### Electron affinity and minimum direct gap of single layers

The table lists the electron affinity and minimum direct gap of 18 single layers, calculated with rVV10 in the unnamed plane-wave code.

\begin{tabular}{lrr}
\hline
crystal & electron affinity (eV) & minimum direct gap (eV) \\
\hline
SnS2 & 5.494 & 1.7 \\
Al2Ge2Se5 & 5.258 & 1.0 \\
HfSe2 & 5.040 & 1.5 \\
PtGeSe2S2 & 4.949 & 1.3 \\
TiGeTe6 & 4.585 & 0.4 \\
PbBr2 & 4.453 & 3.0 \\
GePbI2Br2 & 4.437 & 2.3 \\
BiSe2 & 4.431 & 1.1 \\
MoTe4Br & 4.317 & 1.0 \\
MoSeS & 4.206 & 1.5 \\
SiSbTe3 & 4.148 & 1.5 \\
AsSe2 & 3.909 & 1.7 \\
WSe2 & 3.704 & 1.5 \\
SnTe & 3.559 & 0.8 \\
SnSe & 3.550 & 1.0 \\
ZnI2 & 3.543 & 2.6 \\
SnS & 3.238 & 1.6 \\
AlN & 2.665 & 3.5 \\
\hline
\end{tabular}

For these crystals, the minimum direct gap gives no clear indication of the electron affinity. The 4 crystals that contain tellurium have a mean minimum direct gap of 0.9 eV. The others have a mean of 1.8 eV. The largest minimum direct gap belongs to AlN (3.5 eV), the smallest minimum direct gap to TiGeTe6 (0.4 eV).